The table lists the ionisation energy, electron affinity and band gap of 6 films that contain sulfur, calculated with PBEsol+D3(BJ) in GPAW 26.7.0. The crystal structures come from an earlier relaxation with PBEsol.

```
crystal         crystal structure                   film  ionisation energy (eV)  electron affinity (eV)  band gap (eV)
KLiZnS2(100)                I-4m2                  7.8 Å                     5.4                   2.804          2.622
ZnCd2SeS2(010)               Imm2                 18.2 Å                     5.8                   4.455          1.325
ZnHgS2(11-20)                   –  8 Å, S at the surface                     5.9                   4.463          1.422
AlAgS2(110)                 I-42d                  8.0 Å                     6.0                   4.002          2.043
Zn3HgS4(010)                   Cm                  7.7 Å                     6.1                   4.096          2.000
ZnS(11-20)               wurtzite                  3.8 Å                     6.3                   3.165          3.147
```

The smallest band gap belongs to ZnCd2SeS2(010) (1.325 eV), the largest band gap to ZnS(11-20) (3.147 eV). In most cases, a crystal with a larger electron affinity shows a smaller band gap. Compare ZnHgS2(11-20) with ZnCd2SeS2(010): the electron affinity is 4.463 eV for ZnHgS2(11-20) and 4.455 eV for ZnCd2SeS2(010), while the band gap is 1.422 eV and 1.325 eV. So the crystal with the larger electron affinity here has the larger band gap.